### Point defects in crystals that contain titanium compared by maximum shift of a host atom, defect formation energy, outward shift of the neighbours and density of states near the Fermi level

Take 11 point defects in crystals that contain titanium. Their maximum shift of a host atom, defect formation energy, outward shift of the neighbours and density of states near the Fermi level were worked out with PBEsol in the unnamed code, and that is what the table shows.

```json
[
  {"crystal": "TiO", "crystal structure": "P-62m", "defect": "O vacancy, cell of 35 atoms", "max. shift of a host atom (Å)": 0.06, "defect formation energy (eV)": 0.0, "mean outward shift of neighbours (Å)": 0.0, "DOS within 0.4 eV of the Fermi level (states/eV per atom)": 0.22},
  {"crystal": "Zr2HfTi2N5", "crystal structure": "Cm", "defect": "Zr vacancy (site 2 of 2), cell of 29 atoms", "max. shift of a host atom (Å)": 0.18, "defect formation energy (eV)": 3.2, "mean outward shift of neighbours (Å)": 0.1, "DOS within 0.4 eV of the Fermi level (states/eV per atom)": 0.29},
  {"crystal": "TiTaNb2C4", "crystal structure": "P2/m", "defect": "Ta-on-Nb antisite (site 2 of 2), cell of 32 atoms", "max. shift of a host atom (Å)": 0.01, "defect formation energy (eV)": -0.1, "mean outward shift of neighbours (Å)": 0.0, "DOS within 0.4 eV of the Fermi level (states/eV per atom)": 0.33},
  {"crystal": "Ti4Al2WC3", "crystal structure": "R3m", "defect": "Al-on-W antisite, cell of 40 atoms", "max. shift of a host atom (Å)": 0.04, "defect formation energy (eV)": 1.2, "mean outward shift of neighbours (Å)": 0.0, "DOS within 0.4 eV of the Fermi level (states/eV per atom)": 0.36},
  {"crystal": "TiPd5Si", "crystal structure": "P4/mmm", "defect": "Ti-on-Si antisite, cell of 28 atoms", "max. shift of a host atom (Å)": 0.05, "defect formation energy (eV)": 1.7, "mean outward shift of neighbours (Å)": 0.0, "DOS within 0.4 eV of the Fermi level (states/eV per atom)": 0.37},
  {"crystal": "TiMoN2", "crystal structure": "C2/m", "defect": "N vacancy (next to 4 Mo and 2 Ti), cell of 31 atoms", "max. shift of a host atom (Å)": 0.07, "defect formation energy (eV)": 2.9, "mean outward shift of neighbours (Å)": 0.1, "DOS within 0.4 eV of the Fermi level (states/eV per atom)": 0.41},
  {"crystal": "ZrTi4N5", "crystal structure": "I4/m", "defect": "N vacancy (next to 5 Ti and 1 Zr), cell of 29 atoms", "max. shift of a host atom (Å)": 0.11, "defect formation energy (eV)": 2.9, "mean outward shift of neighbours (Å)": 0.1, "DOS within 0.4 eV of the Fermi level (states/eV per atom)": 0.43},
  {"crystal": "HfTiSiGe", "crystal structure": "Pm", "defect": "Hf vacancy (next to 3 Ge and 4 Si), cell of 31 atoms", "max. shift of a host atom (Å)": 0.27, "defect formation energy (eV)": 2.8, "mean outward shift of neighbours (Å)": -0.2, "DOS within 0.4 eV of the Fermi level (states/eV per atom)": 0.45},
  {"crystal": "TiBe3", "crystal structure": "R-3m", "defect": "Be vacancy (site 2 of 3), cell of 35 atoms", "max. shift of a host atom (Å)": 0.14, "defect formation energy (eV)": 1.5, "mean outward shift of neighbours (Å)": 0.0, "DOS within 0.4 eV of the Fermi level (states/eV per atom)": 0.56},
  {"crystal": "TiSe", "crystal structure": "Pnma", "defect": "Se vacancy, cell of 31 atoms", "max. shift of a host atom (Å)": 0.07, "defect formation energy (eV)": 4.1, "mean outward shift of neighbours (Å)": 0.0, "DOS within 0.4 eV of the Fermi level (states/eV per atom)": 0.67},
  {"crystal": "Ti2NbAlCo8", "crystal structure": "Pmm2", "defect": "Nb-on-Ti antisite (next to 12 Co, 2 Nb and 2 Ti), cell of 24 atoms", "max. shift of a host atom (Å)": 0.02, "defect formation energy (eV)": 0.5, "mean outward shift of neighbours (Å)": 0.0, "DOS within 0.4 eV of the Fermi level (states/eV per atom)": 1.37}
]
```

Of all the crystals here, the maximum shift of a host atom is largest for the Hf vacancy in HfTiSiGe (0.27 Å) and smallest for the Ta-on-Nb antisite in TiTaNb2C4 (0.01 Å). The maximum shift of a host atom and the defect formation energy go the same way on the whole, in that the larger the one, the higher the other, as a rule rather than without fail. The tendency does not hold for every pair. The Hf vacancy in HfTiSiGe has the larger maximum shift of a host atom (0.27 Å against 0.07 Å for the Se vacancy in TiSe), yet its defect formation energy of 2.8 eV is lower than that of the Se vacancy in TiSe, at 4.1 eV.

The defects here are neutral, and their energies are for atoms exchanged with the pure elements.